**Table of band gap and volume per atom for crystals that contain radium**

The table lists the band gap and volume per atom of 10 crystals that contain radium. All values were calculated with PBE in VASP.

| crystal | band gap (eV) | volume per atom (Å³) |
|---|---|---|
| RaF2 (fluorite) | 5.94 | 22.28 |
| RaH2 (fluorite) | 1.62 | 23.44 |
| RaF2 (CdI2 type) | 5.13 | 30.70 |
| RaS (CsCl type) | 1.93 | 30.72 |
| RaSe (WC type) | 1.70 | 39.80 |
| RaTe (Cmcm) | 1.68 | 44.39 |
| RaTe (NiAs type) | 1.99 | 48.45 |
| RaCl2 (CdI2 type) | 4.97 | 51.94 |
| RaSe (zinc blende) | 1.98 | 53.35 |
| RaTe (Cm) | 2.09 | 64.98 |

The band gap and the volume per atom appear unrelated in this table.